The effective hole mass, minimum direct gap and mean nearest-neighbour distance in this table came from PBE calculations run in VASP, one for each of the 7 crystals that contain arsenic.

| crystal | structure | hole mass (mₑ) | minimum direct gap (eV) | mean nearest-neighbour distance (Å) |
|---|---|---|---|---|
| LaCuAsCl | R3m | 1.71 | 1.9 | 2.3789 |
| Si3As4 | P-43m | 0.33 | 0.6 | 2.4267 |
| Al3Ga2As2P3 | R3m | 0.23 | 1.2 | 2.4070 |
| Ga6AsP5 | R3 | 0.21 | 1.1 | 2.3887 |
| Ga2In2AsP3 | Pm | 0.11 | 0.4 | 2.4471 |
| AlGa5As5P | Pm | 0.09 | 0.5 | 2.4543 |
| AlIn3As2P2 | Pmm2 | 0.08 | 0.4 | 2.5455 |

Of all the crystals, AlIn3As2P2 had the largest mean nearest-neighbour distance, 2.5455 Å, and LaCuAsCl had the smallest mean nearest-neighbour distance, 2.3789 Å. On the whole, minimum direct gap and mean nearest-neighbour distance pulled in opposite directions here. Where the minimum direct gap was larger, the mean nearest-neighbour distance was mostly smaller. An exception we marked was Al3Ga2As2P3. Its minimum direct gap of 1.2 eV was larger than the 1.1 eV of Ga6AsP5, but its mean nearest-neighbour distance of 2.4070 Å came out larger than the 2.3887 Å of Ga6AsP5.

Calculations like these did not tell us whether all of these crystals can be made, and some of them exist only on paper.